Band gaps of crystals that contain indium

GPAW 26.7.0 calculations with rSCAN gave the band gaps of the 10 crystals that contain indium in the table. All crystal structures had been relaxed with HSE06 before these calculations. The mean atomic mass is taken from the formula, not computed.

```
crystal	band gap (eV)	mean atomic mass (u)
InAsO3 (R3m)	3.334	47.55
GaInCdSiAs4 (I-4)	0.695	78.09
InAsF6 (R-3)	4.467	37.97
In2CdSiAs4 (I-42m)	0.569	83.73
AlGaIn2N4 (Cmmm)	1.143	47.80
YAlIn2N4 (Cmmm)	0.937	50.19
InPF6 (R-3)	5.279	32.47
Sc2In2P3F3 (C2)	0.748	46.95
InSbF6 (R-3)	4.100	43.82
ScAlIn2N4 (Cmmm)	1.569	44.70
```

The largest band gap belongs to InPF6, at 5.279 eV, and the smallest band gap to In2CdSiAs4, at 0.569 eV. Sorting by mean atomic mass roughly reverses the order by band gap, with smaller band gaps mostly among crystals of higher mean atomic mass. An exception: AlGaIn2N4 has a higher mean atomic mass than Sc2In2P3F3 (47.80 u against 46.95 u), yet its band gap is larger (1.143 eV against 0.748 eV). The band gap decreases at each step down the group: InPF6 5.279 eV, InAsF6 4.467 eV, InSbF6 4.100 eV.